**Calculated volume per atom, minimum direct gap and effective hole mass of crystals of space group C2/m**

In the table, 16 crystals of space group C2/m are given with their volume per atom, minimum direct gap and effective hole mass, which were obtained from PBEsol calculations in Quantum ESPRESSO.

| crystal | volume per atom (Å³) | minimum direct gap (eV) | hole mass (mₑ) |
|---|---|---|---|
| Y2Si2O7 | 13.0 | 4.847 | 2.5 |
| Rb2MoO4 | 19.9 | 4.559 | 3.6 |
| RbK5I6 | 43.6 | 3.862 | 1.0 |
| NbAlO4 | 11.8 | 3.835 | 2.9 |
| Ca3V2O8 | 12.8 | 3.567 | 2.2 |
| LaScO3 | 16.0 | 3.125 | 1.6 |
| ScInO3 | 12.5 | 2.957 | 2.7 |
| Zr2HfTiO8 | 12.0 | 2.513 | 2.1 |
| Li2CdGeO4 | 10.2 | 2.176 | 1.5 |
| Sc2Al2InN5 | 10.3 | 1.945 | 0.6 |
| KTlO | 22.7 | 1.733 | 1.5 |
| ZnSn2O3 | 16.0 | 1.657 | 0.7 |
| Zr2TiGeO8 | 11.3 | 1.483 | 1.8 |
| Pb2OF5 | 16.0 | 1.453 | 1.3 |
| Sc3GaN4 | 10.8 | 1.262 | 0.5 |
| TlCu7O4 | 14.1 | 0.447 | 0.3 |

A tendency can be seen for the effective hole mass to be larger in crystals whose minimum direct gap is larger. RbK5I6 and Zr2HfTiO8 go against this. Although the minimum direct gap of RbK5I6 (3.862 eV) is larger than that of Zr2HfTiO8 (2.513 eV), a smaller effective hole mass is obtained for RbK5I6: 1.0 mₑ against 2.1 mₑ. Of all crystals in the table, TlCu7O4 has the smallest effective hole mass (0.3 mₑ) and Rb2MoO4 the largest (3.6 mₑ).